# Table of elastic constant C44, band gap, elastic constant C11 and Young's modulus for crystals of space group Pa-3

My calculations with PBEsol in SIESTA gave the elastic constant C44, band gap, elastic constant C11 and Young's modulus of the 6 crystals of space group Pa-3 shown in the table.

```
crystal  C44 (GPa)  band gap (eV)  C11 (GPa)  Young's modulus (GPa)
HfO2         97.93           3.80        419                    282
TiO2         93.74           1.43        432                    280
GaP          57.12           0.25        151                    135
PtAs2        66.21           0.17        300                    210
PtBi2        24.51           0.00        154                     84
NiP2         80.71           0.00        378                    263
```

In general I found that a higher elastic constant C44 goes together with a larger band gap, but not in every case. An example that breaks the pattern is NiP2 compared with GaP. Its elastic constant C44 (80.71 GPa) is higher than that of GaP (57.12 GPa), and still its band gap (0.00 eV) is smaller than the 0.25 eV of GaP.